# Table of net spin moment per atom and density of states near the Fermi level for films with (001) faces

We consider 8 films with (001) faces. For each of them, net spin moment per atom and density of states near the Fermi level were calculated with r2SCAN, using VASP 6.6.1. All crystal structures had been optimized with PBE before the calculations.

```
crystal,crystal structure,film,net moment per atom (μB),DOS within 0.2 eV of the Fermi level (states/eV per atom)
Li2MnCoAs2(001),P-4m2,18.7 Å,0.8,0.477
Fe2Ni2Pt(001),–,"13 Å, Pt at the surface",1.6,0.704
Fe(001),bcc,5.7 Å,3.0,0.991
Mn3CrB4(001),–,"8 Å, Cr at the surface",1.1,0.486
Co3Ir2(001),Immm,19.4 Å,1.4,1.112
Mn3FeB4(001),–,"8 Å, Fe at the surface",1.1,0.392
Fe4B3(001),C2/c,11.2 Å,1.2,0.465
MnB(001),Pnma,4.1 Å,1.5,0.540
```

The largest net spin moment per atom in the table belongs to Fe(001), at 3.0 μB. The smallest belongs to Li2MnCoAs2(001), at 0.8 μB. Compare any two crystals in the table. In most cases, the one with the larger net spin moment per atom also has the higher density of states near the Fermi level. Fe2Ni2Pt(001) and Co3Ir2(001) run against this tendency. Although Fe2Ni2Pt(001) has the larger net spin moment per atom (1.6 μB, compared with 1.4 μB for Co3Ir2(001)), its density of states near the Fermi level of 0.704 states/eV per atom is lower than the 1.112 states/eV per atom of Co3Ir2(001). Consider only the 4 crystals that contain manganese. Their mean net spin moment per atom comes to 1.1 μB. The remaining crystals give a mean of 1.8 μB.